Table of formation energy, density and mean nearest-neighbour distance, crystals that contain zinc

Here are formation energy, density and mean nearest-neighbour distance of 10 crystals that contain zinc. Every number comes from a PBE calculation in VASP.

| crystal | formation energy (eV/atom) | density (g/cm³) | mean nearest-neighbour distance (Å) |
|---|---|---|---|
| Cs2ZnSnBr6 (I4/m) | -1.3030 | 4.34 | 2.95 |
| ZnCd5S6 (P31m) | -0.6579 | 4.54 | 2.48 |
| Mg3ZnSe4 (Cmmm) | -1.0167 | 4.59 | 2.71 |
| Mg2ZnCdCu2O6 (Cm) | -1.3793 | 4.87 | 2.00 |
| ZnPbS2 (R3m) | -0.5141 | 5.17 | 2.49 |
| ZnSe (NiAs type) | -0.3877 | 6.12 | 2.70 |
| Mg2ZnAg3 (R-3m) | -0.1520 | 6.44 | 2.77 |
| ZnGa2PbO6 (P-6m2) | -1.0549 | 6.73 | 2.07 |
| Mn3Zn2Cr3C2 (P-4m2) | 0.0315 | 6.78 | 2.10 |
| ZnNi2Pt3 (C2/m) | -0.2355 | 15.41 | 2.63 |

Of all entries, ZnNi2Pt3 has the highest density, at 15.41 g/cm³. Cs2ZnSnBr6 has the lowest, at 4.34 g/cm³. As a rule, formation energy and density go up together here: a higher formation energy mostly comes with a higher density. ZnPbS2 goes against this: its formation energy is higher than that of ZnGa2PbO6 (-0.5141 eV/atom against -1.0549 eV/atom), yet its density is lower (5.17 g/cm³ against 6.73 g/cm³).